**Computed density, elastic constant C11, elastic constant C13 and elastic constant C33 of crystals that contain arsenic**

Collected below are the density, elastic constant C11, elastic constant C13 and elastic constant C33 of 6 crystals that contain arsenic, obtained from PBEsol calculations carried out with VASP 6.6.1.

```
crystal     structure  density (g/cm³)  C11 (GPa)  C13 (GPa)  C33 (GPa)
GaIn4As4P         R3m            5.377      101.5      33.60     114.82
AlIn2Sb2As       P3m1            5.202       84.6      28.18      93.43
AlInAs2           R3m            4.757      111.7      35.04     120.57
Al3AsN2          P3m1            3.763      191.8      93.83     267.14
Ca2MgAsN       P4/mmm            3.403      158.0      34.60     164.32
K2Be2AsP        P-6m2            2.622      130.7       9.20      71.47
```

The density ranges from 2.622 g/cm³ for K2Be2AsP to 5.377 g/cm³ for GaIn4As4P. Broadly speaking, density and elastic constant C11 move in opposite directions: the crystals whose density is higher mostly show a lower elastic constant C11.

Counter to this trend, the density of Al3AsN2 (3.763 g/cm³) is higher than that of K2Be2AsP (2.622 g/cm³), and yet the elastic constant C11 of Al3AsN2 (191.8 GPa) is higher than that of K2Be2AsP (130.7 GPa). Of the crystals listed, 3 contain indium. Their mean density is 5.112 g/cm³, against 3.263 g/cm³ for the remainder.